### Overview of shear modulus, minimum optical phonon frequency and Debye temperature for crystals of three elements

I've put the shear modulus, minimum optical phonon frequency and Debye temperature of 10 crystals of three elements into the table below. The figures come from SevenNet-0 calculations run in SevenNet 0.13.0. Just to be clear, the mean atomic masses are not computed results but are simply derived from the formulae.

```
crystal   structure  shear modulus (GPa)  min. optical phonon at Γ (cm⁻¹)  elastic Debye temperature (K)  mean atomic mass (u)
KAsO2          R-3m                42.61                           -301.4                         434.89                  36.5
Zr2Hf2O      P4/mmm                56.48                            -51.5                         300.25                 111.1
Fe2PdPt        Cmmm                59.67                            -45.2                         303.84                 103.3
KBiO2          R-3m                31.01                            -40.8                         277.07                  70.0
Mg2Sb2O7       C2/m                33.04                             18.1                         382.28                  36.7
Al3SbAs2         Cm                25.29                             57.0                         291.01                  58.8
ZrSiO4     I4_1/amd                90.50                            142.5                         666.06                  30.6
ScFeO3          R3c                67.67                            164.4                         584.18                  29.8
YAlO3           R-3                65.89                            168.0                         552.17                  32.8
YAlO3           R3m                68.39                            184.7                         566.61                  32.8
```

The minimum optical phonon frequency ranges from -301.4 cm⁻¹ for KAsO2 up to 184.7 cm⁻¹ for YAlO3 (R3m). On the whole, crystals with a higher minimum optical phonon frequency have a lower mean atomic mass, though not without exceptions. The trend breaks down for KBiO2 and KAsO2. Although KBiO2 has the higher minimum optical phonon frequency of the two (-40.8 cm⁻¹ and -301.4 cm⁻¹), its mean atomic mass is higher than that of KAsO2 (70.0 u and 36.5 u). Split the table into the 3 crystals that contain aluminium and the rest, and the mean minimum optical phonon frequency is 136.6 cm⁻¹ in the first group and -16.3 cm⁻¹ in the second. In the table, a negative phonon frequency stands for an imaginary one, which means the structure isn't stable in this form.